# Calculated minimum direct gaps of crystals of space group R3m

Calculations with rVV10 in Quantum ESPRESSO gave the minimum direct gaps of the 12 crystals of space group R3m in this table. A separate method, PBE+D3(BJ), was used to relax the structures first. The formula alone fixes the mean atomic mass, so it is not a result of the calculations. Calculations of this kind do not show whether all of these crystals can be made, and some exist only on paper.

| crystal | mean atomic mass (u) | minimum direct gap (eV) |
|---|---|---|
| WS2 | 83 | 1.946 |
| GaInSe2 | 86 | 0.206 |
| ScBiTeSe2 | 108 | 0.708 |
| ZnIn2S4 | 60 | 0.229 |
| MoTeSe | 101 | 1.390 |
| ScBiTe2S | 108 | 0.575 |
| WTeS | 114 | 1.394 |
| BiSb3Te3Se3 | 119 | 0.178 |
| GaSe | 74 | 0.627 |
| WSeS | 98 | 1.806 |
| GaInS2 | 62 | 0.804 |
| MoSeS | 69 | 1.677 |

No clear link between mean atomic mass and minimum direct gap appears in these data. The 3 crystals that contain tungsten have a mean minimum direct gap of 1.715 eV, the others one of 0.710 eV. At 1.946 eV, the minimum direct gap of WS2 is the largest. At 0.178 eV, that of BiSb3Te3Se3 is the smallest.